This table holds 20 films with (10-10) faces that contain tin. The mean nearest-neighbour distance, work function and density of states near the Fermi level shown for each were calculated with PBE in VASP.

```
crystal            crystal structure                     film  mean nearest-neighbour distance (Å)  work function (eV)  DOS within 0.2 eV of the Fermi level (states/eV per atom)
ZnNiSn2(10-10)                 P-3m1                   14.7 Å                                2.577                4.30                                                       0.47
Cu3AuSn4(10-10)                P-3m1                    3.7 Å                                2.614                4.31                                                       0.52
CuAgAuSn(10-10)                    –   8 Å, Ag at the surface                                2.627                4.29                                                       0.34
NiAuSn2(10-10)                 P-3m1                   10.8 Å                                2.632                4.31                                                       0.61
CuAuSnSb(10-10)                    –   8 Å, Sb at the surface                                2.657                4.87                                                       0.40
ZnPtSn2(10-10)                 P-3m1                   11.4 Å                                2.668                4.26                                                       0.47
CuAuSn2(10-10)                     –   8 Å, Sn at the surface                                2.678                4.20                                                       0.60
InCuAuSn(10-10)                    –   8 Å, In at the surface                                2.679                3.91                                                       0.36
TiCuSn(10-10)                 P6_3mc                    7.7 Å                                2.681                4.49                                                       0.91
Pt3SnSb2(10-10)                    –  11 Å, Sn at the surface                                2.738                4.36                                                       0.45
AuPdSn2(10-10)                     –  15 Å, Sn at the surface                                2.756                4.23                                                       0.45
Y2AlAu2Sn(10-10)                   –   8 Å, Al at the surface                                2.756                4.32                                                       0.55
Li2ZnAu2Sn(10-10)                  –   8 Å, Zn at the surface                                2.760                4.42                                                       0.33
Y2GaAu2Sn(10-10)                   –   8 Å, Ga at the surface                                2.788                4.39                                                       0.57
Li2MgAu2Sn(10-10)                  –   8 Å, Mg at the surface                                2.791                3.98                                                       0.36
LiAuSn(10-10)                      –   8 Å, Sn at the surface                                2.831                4.52                                                       0.31
AuSn(10-10)                NiAs type                    7.6 Å                                2.832                4.14                                                       0.56
YAuSn(10-10)                       –   8 Å, Sn at the surface                                2.879                4.48                                                       0.52
Na2LiSn(10-10)              P6_3/mmc                    4.3 Å                                2.897                2.77                                                       0.69
Na2AgSn(10-10)              P6_3/mmc                   12.6 Å                                2.972                3.05                                                       0.53
```

I find no clear connection between work function and mean nearest-neighbour distance among these crystals. No crystal in the table has a work function above that of CuAuSnSb(10-10) (4.87 eV) or below that of Na2LiSn(10-10) (2.77 eV).